## Tabulated minimum direct gaps for crystals of space group P3m1 that contain selenium

The minimum direct gaps of 10 crystals of space group P3m1 that contain selenium were calculated with HSE06@PBE by means of GPAW 26.7.0. The values are reported in the table below. The crystal structures had been relaxed beforehand with PBE. The mean atomic mass given in the table is not a result of the calculations but follows directly from the formula.

```
crystal,minimum direct gap (eV),mean atomic mass (u)
ZnCd3SeS3,1.97,72
AgAsSe2,0.77,85
Mg8TeSe3S4,2.01,43
Sr3SnSe,1.04,92
ZnHgSeS,1.10,94
Sr3SiSe,1.26,74
Zn5CdSe2S4,2.27,60
MgCdSe2,2.11,74
Zn3SeS2,2.45,57
Sr3GeSe,1.18,83
```

Crystals with a higher mean atomic mass tend to have a smaller minimum direct gap. An exception is provided by ZnHgSeS and AgAsSe2. The mean atomic mass is higher for ZnHgSeS, at 94 u compared with 85 u, yet the minimum direct gap of ZnHgSeS is larger, at 1.10 eV compared with 0.77 eV. When the 3 crystals that contain cadmium are taken separately, their minimum direct gaps average 2.12 eV. The other crystals average 1.40 eV.